# The formation energy, mean nearest-neighbour distance, band gap and density of crystals that contain zinc

For 17 crystals that contain zinc, we calculated the formation energy, mean nearest-neighbour distance, band gap and density with r2SCAN, using VASP. The results are collected in the table that follows.

| crystal | formation energy (eV/atom) | mean nearest-neighbour distance (Å) | band gap (eV) | density (g/cm³) |
|---|---|---|---|---|
| MgZn2CdTe4 (P-4m2) | -0.67 | 2.70 | 1.7 | 5.134 |
| Mg3ZnSi2Ge2O12 (P1) | -2.58 | 1.75 | 3.8 | 4.182 |
| Mg5Zn2Se7 (Immm) | -1.18 | 2.70 | 0.6 | 4.783 |
| ZnAg2GeTe4 (I-4) | -0.22 | 2.67 | 0.4 | 5.883 |
| YZn2 (P6_3/mmc) | -0.38 | 2.82 | 0.0 | 6.470 |
| Zn3CuSiSn3P8 (C2) | -0.23 | 2.34 | 0.0 | 4.361 |
| ZnCu2SnSe3S (P1) | -0.50 | 2.36 | 0.2 | 5.414 |
| Zn2BeTeS2 (Imm2) | -0.79 | 2.31 | 1.9 | 4.473 |
| ZnSnTe2 (P-3m1) | -0.23 | 3.00 | 0.0 | 6.607 |
| ZnCd3Se2S2 (Cm) | -0.79 | 2.47 | 1.4 | 5.070 |
| MgZn3O4 (Cmmm) | -1.93 | 2.12 | 2.0 | 6.113 |
| MgZn3C4N8 (R-3m) | -0.32 | 1.47 | 2.4 | 3.702 |
| ZnCd3Te4 (Pm) | -0.55 | 2.75 | 1.2 | 5.657 |
| CsZn4P3 (P4/mmm) | -0.41 | 2.58 | 0.4 | 4.715 |
| Sc4Zn2CuIr (R-3m) | -0.59 | 2.82 | 0.0 | 6.679 |
| Mg2ZnAs2P4 (P-42m) | -0.07 | 2.48 | 0.0 | 3.303 |
| MgZn4O5 (I-4m2) | -1.90 | 1.97 | 1.5 | 5.126 |

The band gap and the mean nearest-neighbour distance are broadly linked in an inverse way, in that crystals with a larger band gap mostly show a smaller mean nearest-neighbour distance. Compare ZnCd3Te4 and Zn3CuSiSn3P8: the band gap is larger for ZnCd3Te4 (1.2 eV, against 0.0 eV), while the mean nearest-neighbour distance is larger (2.75 Å, against 2.34 Å). The mean nearest-neighbour distance ranges from 1.47 Å for MgZn3C4N8 up to 3.00 Å for ZnSnTe2.